### Films that contain mercury compared by mean nearest-neighbour distance, ionisation energy and surface energy

We calculate the mean nearest-neighbour distance, ionisation energy and surface energy of 19 films that contain mercury. We use r2SCAN and run the calculations in VASP. The table below shows the results.

```
crystal            crystal structure    film  mean nearest-neighbour distance (Å)  ionisation energy (eV)  surface energy (J/m²)
Zn2CdHg3Te6(010)                  Cm  13.4 Å                                2.696                   5.354                   0.17
Mg4HgTe5(100)                    I-4  10.2 Å                                2.753                   5.800                   0.52
Zn4HgTe5(11-20)                  R3m   8.7 Å                                2.622                   5.398                   0.25
Mg3HgSe2S2(11-20)               P3m1  10.4 Å                                2.467                   6.093                   0.46
ZnHgS2(11-20)                    R3m   5.9 Å                                2.328                   6.075                   0.35
ZnHgTeS(11-20)                  P3m1   4.3 Å                                2.383                   5.966                   0.18
Hg2TeS(11-20)                    R3m   6.6 Å                                2.593                   5.416                   0.16
ZnHgSe2(11-20)                   R3m   8.3 Å                                2.468                   5.821                   0.23
MgHgTe2(11-20)                   R3m   4.6 Å                                2.738                   5.695                   0.23
ZnHgTeSe(11-20)                 P3m1   8.6 Å                                2.514                   5.683                   0.20
MgBeHgS3(11-20)                 P3m1   5.8 Å                                2.235                   6.045                   0.34
CdHgS2(100)                   Pca2_1   7.2 Å                                2.460                   6.045                   0.28
MgHg2S3(11-20)                  P3m1   6.2 Å                                2.449                   5.969                   0.40
MgHgTeSe(11-20)                  R3m   4.4 Å                                2.595                   5.867                   0.24
HgPbS2(11-20)                    R3m   8.2 Å                                2.554                   5.367                   0.22
HgSe(11-20)                 wurtzite   4.4 Å                                2.560                   5.674                   0.13
Hg5TeSe4(100)                  I-4m2   4.4 Å                                2.616                   5.387                   0.14
ZnBeHgTe3(010)                    Cm   4.3 Å                                2.474                   5.560                   0.21
Cd2HgTe2S(010)                  Imm2   8.9 Å                                2.657                   5.426                   0.22
```

Crystals with a larger mean nearest-neighbour distance mostly have a lower ionisation energy. An exception is Mg4HgTe5(100) against HgPbS2(11-20): Mg4HgTe5(100) has the larger mean nearest-neighbour distance of the two (2.753 Å against 2.554 Å), yet its ionisation energy of 5.800 eV is higher than that of HgPbS2(11-20) (5.367 eV). The ionisation energy ranges from 5.354 eV for Zn2CdHg3Te6(010) to 6.093 eV for Mg3HgSe2S2(11-20).